We calculated outward shift of the neighbours, maximum atomic spin moment and defect formation energy for 9 point defects in crystals that contain oxygen with LDA, using Quantum ESPRESSO. The table gives the results.

```json
[
  {"crystal": "Sr2FeCoO6", "crystal structure": "Fm-3m", "defect": "Fe-on-Co antisite, cell of 40 atoms", "mean outward shift of neighbours (Å)": -0.02, "max. spin moment of an atom (μB)": 2.43, "defect formation energy (eV)": -1.42},
  {"crystal": "Na3ClO", "crystal structure": "Pm-3m", "defect": "Na vacancy, cell of 34 atoms", "mean outward shift of neighbours (Å)": 0.06, "max. spin moment of an atom (μB)": 0.28, "defect formation energy (eV)": 2.95},
  {"crystal": "LiGaO2", "crystal structure": "R-3m", "defect": "Li-on-Ga antisite, cell of 28 atoms", "mean outward shift of neighbours (Å)": 0.07, "max. spin moment of an atom (μB)": 0.20, "defect formation energy (eV)": 4.08},
  {"crystal": "Sr2TiMnO6", "crystal structure": "I4/m", "defect": "Mn-on-Ti antisite, cell of 40 atoms", "mean outward shift of neighbours (Å)": -0.04, "max. spin moment of an atom (μB)": 2.28, "defect formation energy (eV)": 5.29},
  {"crystal": "HfO2", "crystal structure": "P4_2/nmc", "defect": "Hf vacancy, cell of 23 atoms", "mean outward shift of neighbours (Å)": 0.10, "max. spin moment of an atom (μB)": 0.52, "defect formation energy (eV)": 5.77},
  {"crystal": "MgO2", "crystal structure": "Pa-3", "defect": "Mg vacancy, cell of 23 atoms", "mean outward shift of neighbours (Å)": 0.10, "max. spin moment of an atom (μB)": 0.14, "defect formation energy (eV)": 8.56},
  {"crystal": "La2Si3O9", "crystal structure": "P6_3/m", "defect": "La vacancy, cell of 27 atoms", "mean outward shift of neighbours (Å)": 0.25, "max. spin moment of an atom (μB)": 0.34, "defect formation energy (eV)": 15.78},
  {"crystal": "Si3GeO8", "crystal structure": "C2", "defect": "Si vacancy (site 2 of 2), cell of 23 atoms", "mean outward shift of neighbours (Å)": -0.26, "max. spin moment of an atom (μB)": 0.72, "defect formation energy (eV)": 16.44},
  {"crystal": "NaLiNb2O6", "crystal structure": "R3", "defect": "Nb vacancy (site 1 of 2), cell of 39 atoms", "mean outward shift of neighbours (Å)": 0.22, "max. spin moment of an atom (μB)": 0.13, "defect formation energy (eV)": 17.35}
]
```

The outward shift of the neighbours ranges from -0.26 Å for the Si vacancy in Si3GeO8 to 0.25 Å for the La vacancy in La2Si3O9. In most cases, the maximum atomic spin moment decreases as the outward shift of the neighbours increases.

One exception is the La vacancy in La2Si3O9 compared with the Mg vacancy in MgO2: its outward shift of the neighbours is larger (0.25 Å against 0.10 Å), but its maximum atomic spin moment is larger (0.34 μB against 0.14 μB). The outward shift of the neighbours is larger for the Fe-on-Co antisite in Sr2FeCoO6 (-0.02 Å) than for the Si vacancy in Si3GeO8 (-0.26 Å), but the maximum atomic spin moment is larger for the Fe-on-Co antisite in Sr2FeCoO6 (2.43 μB) than for the Si vacancy in Si3GeO8 (0.72 μB), so this pair is another exception.

Energies are given for neutral defects, referenced to the pure elements as the source and sink of atoms.